Calculations with r2SCAN+SOC in the unnamed plane-wave code supply the volume per atom and band gap of 10 crystals that contain selenium, which the following table sets side by side. The mean atomic mass is simple arithmetic on the formula, not an output of the calculations.

```
crystal,structure,mean atomic mass (u),volume per atom (Å³),band gap (eV)
AlWSe2S2,Cmmm,72.1,20.7,0.00
Al3InSe4,Pm-3m,64.0,21.6,0.00
AlInSe2,P4/mmm,74.9,22.9,0.00
Hg3SeS2,Imm2,124.1,26.9,0.00
ZnCdHgSe3,P3m1,102.5,26.8,0.31
MgCuAgSiSe4,I-4,67.5,23.5,1.10
Cd3SeS2,Imm2,80.1,26.5,1.26
AgBSe2,I-42d,69.2,19.1,2.10
Zn3SeS2,Imm2,56.5,20.6,2.27
Be4CdSe4S,Imm2,49.6,18.6,2.79
```

Crystals with a larger volume per atom mostly have a higher mean atomic mass as well. The trend does not hold for Al3InSe4 and AgBSe2. The volume per atom of Al3InSe4 (21.6 Å³) exceeds that of AgBSe2 (19.1 Å³), while the mean atomic mass of Al3InSe4 (64.0 u) is lower than the 69.2 u of AgBSe2.